Below are 14 crystals of space group P-43m that contain antimony with their mean nearest-neighbour distances. The values come from PBEsol calculations run in GPAW 26.7.0. The mean atomic mass is given for reference. It is derived from the formula, not computed.

\begin{tabular}{lrr}
\hline
crystal & mean atomic mass (u) & mean nearest-neighbour distance (Å) \\
\hline
Al4SbP3 & 40.3 & 2.424 \\
Mg3SbAsP4 & 43.7 & 2.552 \\
Cu3SbS4 & 55.1 & 2.395 \\
Cu3Sb2P4 & 62.0 & 2.477 \\
Zn3Sb2P4 & 62.6 & 2.548 \\
AlB3Sb4 & 68.3 & 2.347 \\
Cu3SbSe4 & 78.5 & 2.531 \\
Al3GaSb4 & 79.7 & 2.657 \\
Zr4Co4Sb3As & 86.7 & 2.568 \\
AlGa3Sb4 & 90.4 & 2.650 \\
Mg4Ag4BiSb3 & 91.9 & 2.799 \\
Zr4Co4BiSb3 & 97.9 & 2.608 \\
Mg4Ag4Bi3Sb & 106.4 & 2.832 \\
GaIn3Sb4 & 112.7 & 2.725 \\
\hline
\end{tabular}

The mean nearest-neighbour distance is largest for Mg4Ag4Bi3Sb, at 2.832 Å, and smallest for AlB3Sb4, at 2.347 Å. Where the mean nearest-neighbour distance is larger, the mean atomic mass is mostly higher too. Mg3SbAsP4 and AlB3Sb4 go against this. Although Mg3SbAsP4 has the larger mean nearest-neighbour distance of the two (2.552 Å and 2.347 Å), its mean atomic mass of 43.7 u is lower than the 68.3 u of AlB3Sb4.